## Point defects in crystals that contain carbon: defect formation energy, maximum shift of a host atom and density of states near the Fermi level

This table holds defect formation energy, maximum shift of a host atom and density of states near the Fermi level of 13 point defects in crystals that contain carbon. Each value is a PBE result from the unnamed code.

```
crystal      crystal structure                                             defect  defect formation energy (eV)  max. shift of a host atom (Å)  DOS within 0.4 eV of the Fermi level (states/eV per atom)
ZrHf3C4                   Pmmm         Hf vacancy (site 1 of 2), cell of 31 atoms                           8.9                          0.109                                                      0.259
Hf3NbC4                   R-3m         Hf vacancy (site 2 of 2), cell of 31 atoms                           8.8                          0.087                                                      0.307
HfTaC2                    R-3m                       Ta vacancy, cell of 27 atoms                           6.0                          0.107                                                      0.235
Ti2Ta2NbC5                  Cm         Ti vacancy (site 2 of 2), cell of 29 atoms                           5.9                          0.088                                                      0.268
Si3Ge3Sn2C2                 P1         Si vacancy (site 2 of 3), cell of 29 atoms                           2.5                          0.549                                                      0.239
Si10SnC                     Cm        Si vacancy (site 7 of 10), cell of 23 atoms                           2.2                          1.449                                                      0.195
HfNbCN                     R3m                        N vacancy, cell of 27 atoms                           2.0                          0.083                                                      0.357
Ti3CN2                   P-3m1                        C vacancy, cell of 23 atoms                           1.0                          0.078                                                      0.393
Ta2NbCN2                    Pm                        C vacancy, cell of 35 atoms                           1.0                          0.068                                                      0.204
TaSi4C5                   P3m1          C vacancy (site 1 of 5), cell of 39 atoms                           0.7                          0.195                                                      0.178
Si2GeC                  Pmc2_1  Ge-on-Si antisite (site 1 of 2), cell of 32 atoms                           0.7                          0.079                                                      0.104
TaSiC2                  P6_3mc                Si-on-Ta antisite, cell of 32 atoms                           0.0                          0.215                                                      0.324
Hf3CN2                  I4/mmm                  N-on-C antisite, cell of 30 atoms                          -1.2                          0.019                                                      0.246
```

The C vacancy in Ti3CN2 has the highest density of states near the Fermi level in the table, 0.393 states/eV per atom. The Ge-on-Si antisite in Si2GeC has the lowest, 0.104 states/eV per atom. Sorting by maximum shift of a host atom does not bring out any clear order in density of states near the Fermi level. Split the table into the 5 crystals that contain silicon and the rest. The mean density of states near the Fermi level is 0.208 states/eV per atom in the first group and 0.284 states/eV per atom in the second.

Neutral defects only. Exchanged atoms come from or go to the pure elements.